Computed energy above the bulk, mean nearest-neighbour distance and band gap of selected sheets that contain indium

Listed below are 12 sheets that contain indium together with their energy above the bulk, mean nearest-neighbour distance and band gap. All values were obtained from PBE+D3(BJ) calculations performed in GPAW 26.7.0.

```json
[
  {"crystal": "In2BiSb", "form": "4 layers", "energy above the bulk (J/m²)": 0.90, "mean nearest-neighbour distance (Å)": 3.03, "band gap (eV)": 0.0},
  {"crystal": "InP", "form": "2 layers", "energy above the bulk (J/m²)": 0.87, "mean nearest-neighbour distance (Å)": 2.68, "band gap (eV)": 0.0},
  {"crystal": "ScInSe3", "form": "2 layers", "energy above the bulk (J/m²)": 0.53, "mean nearest-neighbour distance (Å)": 2.59, "band gap (eV)": 0.0},
  {"crystal": "InSb3Te6", "form": "single layer", "energy above the bulk (J/m²)": 0.47, "mean nearest-neighbour distance (Å)": 2.98, "band gap (eV)": 0.3},
  {"crystal": "InSb3Te3Se3", "form": "2 layers", "energy above the bulk (J/m²)": 0.44, "mean nearest-neighbour distance (Å)": 2.85, "band gap (eV)": 0.2},
  {"crystal": "GaInSe3", "form": "2 layers", "energy above the bulk (J/m²)": 0.43, "mean nearest-neighbour distance (Å)": 2.51, "band gap (eV)": 0.0},
  {"crystal": "InCuP2Se6", "form": "single layer", "energy above the bulk (J/m²)": 0.36, "mean nearest-neighbour distance (Å)": 2.32, "band gap (eV)": 0.6},
  {"crystal": "GaIn2Te4", "form": "single layer", "energy above the bulk (J/m²)": 0.36, "mean nearest-neighbour distance (Å)": 2.77, "band gap (eV)": 0.0},
  {"crystal": "Ga5InTe6", "form": "2 layers", "energy above the bulk (J/m²)": 0.32, "mean nearest-neighbour distance (Å)": 2.59, "band gap (eV)": 1.2},
  {"crystal": "Ga5In3Se8", "form": "2 layers", "energy above the bulk (J/m²)": 0.32, "mean nearest-neighbour distance (Å)": 2.51, "band gap (eV)": 1.2},
  {"crystal": "In6Te2Se3S", "form": "2 layers", "energy above the bulk (J/m²)": 0.29, "mean nearest-neighbour distance (Å)": 2.66, "band gap (eV)": 1.0},
  {"crystal": "In2PBr", "form": "single layer", "energy above the bulk (J/m²)": 0.20, "mean nearest-neighbour distance (Å)": 2.66, "band gap (eV)": 0.3}
]
```

- The band gap and the energy above the bulk broadly move in opposite directions: where the band gap is larger, the energy above the bulk is usually lower.
- The tendency does not hold for InSb3Te6 and GaIn2Te4. Although the band gap of InSb3Te6 is larger (0.3 eV compared with 0.0 eV), its energy above the bulk, 0.47 J/m², is higher than that of GaIn2Te4, 0.36 J/m².
- Another exception is found for Ga5InTe6 and In2PBr. Of the two, Ga5InTe6 has the larger band gap, at 1.2 eV against 0.3 eV, while its energy above the bulk (0.32 J/m²) is higher than that of In2PBr (0.20 J/m²).
- Within the table, the energy above the bulk is highest for In2BiSb, at 0.90 J/m², and lowest for In2PBr, at 0.20 J/m².